The table below holds the mean nearest-neighbour distance, elastic constant C11 and elastic constant C12 of 13 elemental crystals. All values were calculated with PBEsol in VASP.

<table>
<tr><th>crystal</th><th>structure</th><th>mean nearest-neighbour distance (Å)</th><th>C11 (GPa)</th><th>C12 (GPa)</th></tr>
<tr><td>Bi</td><td>R-3m</td><td>3.0797</td><td>77.1</td><td>30.4</td></tr>
<tr><td>Ti</td><td>bcc</td><td>2.7769</td><td>101.3</td><td>120.2</td></tr>
<tr><td>Cd</td><td>R-3m</td><td>3.0075</td><td>57.2</td><td>54.0</td></tr>
<tr><td>Mg</td><td>I4/mmm</td><td>3.0845</td><td>31.5</td><td>41.3</td></tr>
<tr><td>Zr</td><td>hcp</td><td>3.1515</td><td>144.9</td><td>70.2</td></tr>
<tr><td>Ni</td><td>hcp</td><td>2.4440</td><td>371.5</td><td>166.6</td></tr>
<tr><td>Ni</td><td>bcc</td><td>2.3850</td><td>167.6</td><td>246.0</td></tr>
<tr><td>S</td><td>Pm-3m</td><td>2.5410</td><td>147.6</td><td>72.7</td></tr>
<tr><td>Au</td><td>P6_3/mmc</td><td>2.8763</td><td>222.9</td><td>167.3</td></tr>
<tr><td>V</td><td>bcc</td><td>2.5624</td><td>291.2</td><td>151.6</td></tr>
<tr><td>Au</td><td>bcc</td><td>2.8060</td><td>168.1</td><td>178.2</td></tr>
<tr><td>Tl</td><td>bcc</td><td>3.3353</td><td>40.8</td><td>34.2</td></tr>
<tr><td>Pr</td><td>fcc</td><td>3.1776</td><td>32.3</td><td>19.4</td></tr>
</table>

Of the crystals listed, Tl has the largest mean nearest-neighbour distance, at 3.3353 Å, and Ni (bcc) the smallest mean nearest-neighbour distance, at 2.3850 Å. A higher elastic constant C12 mostly goes with a smaller mean nearest-neighbour distance. An exception is Au (P6_3/mmc): its elastic constant C12 is higher than that of S (167.3 GPa against 72.7 GPa), yet its mean nearest-neighbour distance is larger (2.8763 Å against 2.5410 Å). The comparison of Zr with Bi runs counter to the tendency as well: a higher elastic constant C12, 70.2 GPa as opposed to 30.4 GPa, goes with a mean nearest-neighbour distance that is larger, 3.1515 Å as opposed to 3.0797 Å.